## Gap between filled and empty levels and maximum atomic spin moment of point defects in crystals that contain oxygen

For 16 point defects in crystals that contain oxygen, the table reports the gap between filled and empty levels and maximum atomic spin moment, computed at the PBE+D3 level in CP2K. The geometries used here were obtained from an earlier relaxation with PBEsol.

| crystal | crystal structure | defect | gap between filled and empty levels (eV) | max. spin moment of an atom (μB) |
|---|---|---|---|---|
| CaMgSi2O6 | C2/c | Cu-doped, cell of 40 atoms | 2.024 | 0.786 |
| SiO2 | P4_12_12 | B-doped, cell of 24 atoms | 0.189 | 0.253 |
| AlGaO3 | R32 | Ga vacancy, cell of 39 atoms | 0.017 | 0.514 |
| CaIn2O4 | spinel | Ca vacancy, cell of 27 atoms | 0.116 | 0.509 |
| AlInO3 | R3c | Pb-doped, cell of 40 atoms | 0.000 | 0.435 |
| Si2SnO6 | C2 | Ga-doped, cell of 36 atoms | 0.000 | 0.182 |
| SnSiO4 | P2 | 4.17% N | 0.985 | 0.757 |
| AlGaIn2O6 | R3 | Cd-doped, cell of 40 atoms | 0.000 | 0.123 |
| Si2N2O | Cmc2_1 | N vacancy, cell of 29 atoms | 0.801 | 0.459 |
| CdHClO | P6_3mc | Ag-doped, cell of 32 atoms | 0.000 | 0.390 |
| La3Al3N2O6 | Cm | Al vacancy (3-fold site), cell of 27 atoms | 0.234 | 0.350 |
| GaInO3 | Cm | In vacancy (4-fold site), cell of 29 atoms | 0.201 | 0.889 |
| Zn2CuAs2O8 | P-1 | P-doped, cell of 26 atoms | 0.000 | 0.000 |
| Al2O3 | R-3c | Ge-doped, cell of 40 atoms | 0.387 | 0.620 |
| InGaZnO4 | R3m | Zn vacancy, cell of 27 atoms | 0.059 | 0.500 |
| GeTe2O6 | P2_1/c | 4.17% F | 0.771 | 0.830 |

In general, a larger maximum atomic spin moment is accompanied by a larger gap between filled and empty levels, with some exceptions. One case that departs from this is the Ga vacancy in AlGaO3, whose maximum atomic spin moment of 0.514 μB exceeds the 0.350 μB of the Al vacancy in La3Al3N2O6, while its gap between filled and empty levels of 0.017 eV is smaller than the 0.234 eV of the Al vacancy in La3Al3N2O6.

The In vacancy in GaInO3 and the N vacancy in Si2N2O also do not follow the tendency. The maximum atomic spin moment of the In vacancy in GaInO3 is 0.889 μB and that of the N vacancy in Si2N2O is 0.459 μB, so the In vacancy in GaInO3 has the larger maximum atomic spin moment. Its gap between filled and empty levels, however, is 0.201 eV, which is smaller than the 0.801 eV of the N vacancy in Si2N2O. Of the crystals listed, 5 contain silicon. Their mean gap between filled and empty levels is 0.800 eV, against 0.162 eV for the remainder.